Table of minimum direct gaps for crystals that contain oxygen

The table below lists the minimum direct gaps of 18 crystals that contain oxygen, which we calculate with r2SCAN+rVV10 in VASP. The crystal structures used here are relaxed beforehand with PBE. The formula gives the mean atomic mass, so no calculation enters it.

| crystal | mean atomic mass (u) | minimum direct gap (eV) |
|---|---|---|
| Cd2SnO4 (spinel) | 58.22 | 0.6 |
| ZnSnO3 (C2/m) | 46.42 | 1.2 |
| TaNbO5 (Cmcm) | 50.55 | 1.7 |
| Ba2ScTaO6 (Pmm2) | 59.66 | 1.8 |
| BaSrTi2O6 (Fm-3m) | 41.67 | 2.1 |
| Sc2O3 (P6/mmm) | 27.58 | 2.3 |
| Li2TaSbO6 (P4/m) | 41.26 | 3.0 |
| CdAl2O4 (Pnma) | 32.91 | 3.0 |
| LaVO4 (I4_1/amd) | 42.31 | 3.4 |
| La2ScAlO6 (P4/mmm) | 44.58 | 3.4 |
| LiTaO3 (R3c) | 47.18 | 4.2 |
| LuTaO4 (P2_1/c) | 69.99 | 4.2 |
| Sc2AlGaO6 (Cm) | 28.26 | 4.3 |
| YTaO4 (P2_1/c) | 55.64 | 4.3 |
| LuAlO3 (Cm) | 49.99 | 4.8 |
| ScAl3O6 (Cm) | 22.19 | 4.9 |
| LiTaO3 (R-3) | 47.18 | 5.0 |
| La2LuAlO6 (R-3) | 57.58 | 5.0 |

Sorting by minimum direct gap does not bring the mean atomic mass values into any clear order. Averaging the minimum direct gap gives 4.7 eV over the 3 crystals that contain lutetium and 3.0 eV over the others.

Keep in mind that the calculations do not tell us which of these crystals can be made. Some of them exist only on paper.